For 18 crystals that contain tantalum, we calculated the band gaps with revPBE, using GPAW. The results are collected in the table below. Structural relaxation was carried out separately, with PBEsol, ahead of these calculations. Unlike the calculated values, the mean atomic mass comes from the formula rather than from the calculations.

| crystal | band gap (eV) | mean atomic mass (u) |
|---|---|---|
| Ta2CuRu (I4/mmm) | 0.0 | 131.6 |
| TaGaPb2N4 (P4mm) | 0.6 | 90.1 |
| Hf2TaNbC4 (Imma) | 0.0 | 84.9 |
| TaGaGeC (R3m) | 0.0 | 83.8 |
| HfTaNbC3 (P3m1) | 0.0 | 81.4 |
| TaW2Mo2C5 (P3m1) | 0.0 | 80.1 |
| Ta2CrC3 (Immm) | 0.0 | 75.0 |
| LuTaO4 (P-4m2) | 2.1 | 70.0 |
| Ta2O5 (Cmmm) | 2.2 | 63.1 |
| LaLuTaAsO8 (Cm) | 2.7 | 58.1 |
| TiTaAl4 (Amm2) | 0.0 | 56.1 |
| YTaO4 (P-4m2) | 2.4 | 55.6 |
| TaNbO5 (Pm) | 1.9 | 50.6 |
| KLiTa2O6 (R3) | 2.9 | 50.4 |
| Ta2NbVO10 (Pm) | 1.6 | 47.6 |
| TaAlO4 (P-42_1m) | 3.6 | 45.3 |
| Li2TaNbO6 (C2) | 3.8 | 38.4 |
| Li2TaNbO6 (R3) | 3.5 | 38.4 |

Broadly, where the mean atomic mass is higher, the band gap is smaller. Compare LaLuTaAsO8 and Ta2NbVO10. LaLuTaAsO8 has the higher mean atomic mass, 58.1 u against 47.6 u, yet the band gap of LaLuTaAsO8, at 2.7 eV, is larger than the 1.6 eV of Ta2NbVO10. The 10 crystals that contain oxygen have a mean band gap of 2.7 eV, compared with 0.1 eV for the rest.